Crystals that contain cadmium: density of states near the Fermi level, density, band gap and volume per atom

The table below contains 8 crystals that contain cadmium. For each of them it gives the density of states near the Fermi level, density, band gap and volume per atom, which were calculated with PW91 using SIESTA 5.4.2.

\begin{tabular}{lrrrrr}
\hline
crystal & structure & DOS within 0.2 eV of the Fermi level (states/eV per atom) & density (g/cm³) & band gap (eV) & volume per atom (Å³) \\
\hline
Cd2Au3 & C2/m & 0.268 & 14.2 & 0.0 & 19.030 \\
CdAg & CsCl type & 0.257 & 9.5 & 0.0 & 19.238 \\
MgCdAuSn & F-43m & 0.474 & 8.6 & 0.0 & 21.824 \\
CdSnS2 & P4/mmm & 0.170 & 5.4 & 0.0 & 22.688 \\
NaCd & Pmmn & 0.429 & 4.4 & 0.0 & 25.434 \\
CdPtAs2 & R3m & 0.557 & 7.5 & 0.0 & 25.439 \\
SrCd2Si2 & P-3m1 & 0.700 & 4.8 & 0.0 & 25.772 \\
CdHg3Te3Se & P4/mmm & 0.524 & 8.8 & 0.0 & 27.608 \\
\hline
\end{tabular}

CdHg3Te3Se has the largest volume per atom in this set, 27.608 Å³, while Cd2Au3 has the smallest, 19.030 Å³. As a general tendency, the volume per atom is larger where the density of states near the Fermi level is higher. Cd2Au3 and CdSnS2 go against this tendency. The density of states near the Fermi level of Cd2Au3 (0.268 states/eV per atom) is higher than that of CdSnS2 (0.170 states/eV per atom), yet its volume per atom (19.030 Å³) is smaller than the volume per atom of CdSnS2 (22.688 Å³). It is common for PW91 to give band gaps that are smaller than those found in measurements.